This brief covers 14 point defects in crystals that contain arsenic. The change in volume per atom and distance to the site's neighbours in the table come from my MACE-MPA-0 calculations in MACE.

```json
[
  {"crystal": "NbAs", "crystal structure": "I4_1md", "defect": "Ti-doped, cell of 36 atoms", "change in volume (%)": -0.05, "mean distance to neighbours (Å)": 2.60},
  {"crystal": "Li4Zn4As3P", "crystal structure": "P-43m", "defect": "12.5% Ga", "change in volume (%)": 0.24, "mean distance to neighbours (Å)": 2.57},
  {"crystal": "Ga5Sb2As3", "crystal structure": "R3m", "defect": "Te-doped, cell of 30 atoms", "change in volume (%)": 1.69, "mean distance to neighbours (Å)": 2.76},
  {"crystal": "InAs", "crystal structure": "zinc blende", "defect": "25% Ge", "change in volume (%)": 0.56, "mean distance to neighbours (Å)": 2.67},
  {"crystal": "RuSbAs", "crystal structure": "Pmn2_1", "defect": "25% Mn, −1% biaxial strain in the (010) plane", "change in volume (%)": -0.43, "mean distance to neighbours (Å)": 2.54},
  {"crystal": "Ga3Sb2As", "crystal structure": "Pm", "defect": "Sn-doped, cell of 24 atoms", "change in volume (%)": 1.78, "mean distance to neighbours (Å)": 2.80},
  {"crystal": "In3Sb2As", "crystal structure": "Imm2", "defect": "6.67% Zn", "change in volume (%)": -1.76, "mean distance to neighbours (Å)": 2.62},
  {"crystal": "MoAs", "crystal structure": "P6_3/mmc", "defect": "6.25% P", "change in volume (%)": -0.71, "mean distance to neighbours (Å)": 2.45},
  {"crystal": "Al3InAs4", "crystal structure": "P-43m", "defect": "S-doped, cell of 32 atoms", "change in volume (%)": -1.28, "mean distance to neighbours (Å)": 2.53},
  {"crystal": "Cu3AsS4", "crystal structure": "I-42m", "defect": "I-doped, cell of 32 atoms", "change in volume (%)": 3.58, "mean distance to neighbours (Å)": 2.75},
  {"crystal": "NiAsSe", "crystal structure": "P2_13", "defect": "P-doped, cell of 24 atoms", "change in volume (%)": -1.28, "mean distance to neighbours (Å)": 2.36},
  {"crystal": "Ca2Be4As3P", "crystal structure": "Cm", "defect": "Si-doped, cell of 50 atoms", "change in volume (%)": -0.08, "mean distance to neighbours (Å)": 2.30},
  {"crystal": "In3SbAsP", "crystal structure": "P3m1", "defect": "25% S", "change in volume (%)": -0.30, "mean distance to neighbours (Å)": 2.64},
  {"crystal": "Ga5SbAs2P2", "crystal structure": "R3m", "defect": "Fe-doped, cell of 30 atoms", "change in volume (%)": -1.40, "mean distance to neighbours (Å)": 2.39}
]
```

Of all entries, Sn-doped Ga3Sb2As shows the largest distance to the site's neighbours, 2.80 Å. At the other end is Si-doped Ca2Be4As3P, with 2.30 Å. The distance to the site's neighbours and the change in volume per atom tend to rise together in this table. I note an exception in In3Sb2As with 6.67% Zn and Si-doped Ca2Be4As3P. The distance to the site's neighbours is 2.62 Å for In3Sb2As with 6.67% Zn and 2.30 Å for Si-doped Ca2Be4As3P, and the change in volume per atom is -1.76 % and -0.08 %, so the change in volume per atom of In3Sb2As with 6.67% Zn is smaller.